For 13 crystals of three elements, we calculated the mean nearest-neighbour distance, formation energy, density and band gap with AM05, running SIESTA 5.4.2. Here is what came out.

<table>
<tr><th>crystal</th><th>structure</th><th>mean nearest-neighbour distance (Å)</th><th>formation energy (eV/atom)</th><th>density (g/cm³)</th><th>band gap (eV)</th></tr>
<tr><td>InNi2Au</td><td>P4/mmm</td><td>2.67</td><td>-0.063</td><td>12.624</td><td>0.0</td></tr>
<tr><td>BaNbO3</td><td>cubic perovskite</td><td>2.21</td><td>-2.969</td><td>6.770</td><td>0.0</td></tr>
<tr><td>Ba3Sn2O7</td><td>I4/mmm</td><td>2.25</td><td>-2.331</td><td>6.702</td><td>1.5</td></tr>
<tr><td>Ba3BiN</td><td>P6_3/mmc</td><td>2.90</td><td>-1.017</td><td>6.270</td><td>0.7</td></tr>
<tr><td>YTaO4</td><td>C2/m</td><td>1.97</td><td>-3.274</td><td>6.106</td><td>3.7</td></tr>
<tr><td>AlInO3</td><td>R3m</td><td>1.95</td><td>-2.237</td><td>5.677</td><td>2.0</td></tr>
<tr><td>Zn5CdTe6</td><td>P31m</td><td>2.67</td><td>-0.281</td><td>5.575</td><td>1.2</td></tr>
<tr><td>CuSbSe2</td><td>P3m1</td><td>2.49</td><td>0.087</td><td>5.522</td><td>0.0</td></tr>
<tr><td>Zn2TeS</td><td>P-4m2</td><td>2.43</td><td>-0.488</td><td>5.154</td><td>1.2</td></tr>
<tr><td>MgZn2O3</td><td>C222</td><td>1.98</td><td>-1.834</td><td>4.696</td><td>1.6</td></tr>
<tr><td>Ga2InP3</td><td>Imm2</td><td>2.40</td><td>-0.322</td><td>4.338</td><td>1.3</td></tr>
<tr><td>InSbSe2</td><td>P3m1</td><td>2.75</td><td>-0.108</td><td>4.212</td><td>0.6</td></tr>
<tr><td>K2SnO2</td><td>Immm</td><td>2.45</td><td>-1.125</td><td>3.670</td><td>0.0</td></tr>
</table>

As a rough rule here, the larger the mean nearest-neighbour distance, the higher the formation energy. Ba3BiN and CuSbSe2 go against this. The mean nearest-neighbour distance of Ba3BiN is larger (2.90 Å versus 2.49 Å), but its formation energy, -1.017 eV/atom, is lower than the 0.087 eV/atom of CuSbSe2.

Likewise, BaNbO3 has a larger mean nearest-neighbour distance than AlInO3 (2.21 Å and 1.95 Å), while its formation energy is lower, with -2.969 eV/atom for BaNbO3 and -2.237 eV/atom for AlInO3. YTaO4 and MgZn2O3 have almost the same mean nearest-neighbour distance (1.97 Å and 1.98 Å), but their formation energy differs clearly, -3.274 eV/atom against -1.834 eV/atom. Ba3BiN comes out on top for mean nearest-neighbour distance with 2.90 Å, while AlInO3 sits at the bottom with 1.95 Å.